The following table gives calculated values for the density and volume per atom of 8 crystals that contain nickel. The calculations were carried out in the unnamed code with r2SCAN+rVV10.

| crystal | density (g/cm³) | volume per atom (Å³) |
|---|---|---|
| Ni3PdSi4 (Pm) | 6.527 | 12.6 |
| SrTaNiAs2 (I-4m2) | 7.765 | 20.4 |
| Al4Ni3Pt (Pm) | 7.909 | 12.6 |
| TaNi6Si4 (P-6m2) | 8.383 | 11.6 |
| Ni4SiGe (P-6m2) | 8.453 | 11.0 |
| NiGe (CsCl type) | 8.716 | 12.5 |
| NiPdGe2 (Pmc2_1) | 8.861 | 14.5 |
| NiPd2Sn (Heusler) | 10.911 | 14.8 |

Among these crystals, the density is highest for NiPd2Sn and lowest for Ni3PdSi4, with values of 10.911 g/cm³ and 6.527 g/cm³ respectively. If we compare volume per atom and density, no consistent pattern emerges in this set.

Let us recall how density is obtained. We take the mean atomic mass, in u, and divide it by the volume per atom, in Å³. Multiplying by 1.6605 then gives the density in g/cm³. The crystals Ni3PdSi4 and NiGe agree closely in volume per atom (12.6 Å³ against 12.5 Å³) but differ markedly in density (6.527 g/cm³ against 8.716 g/cm³).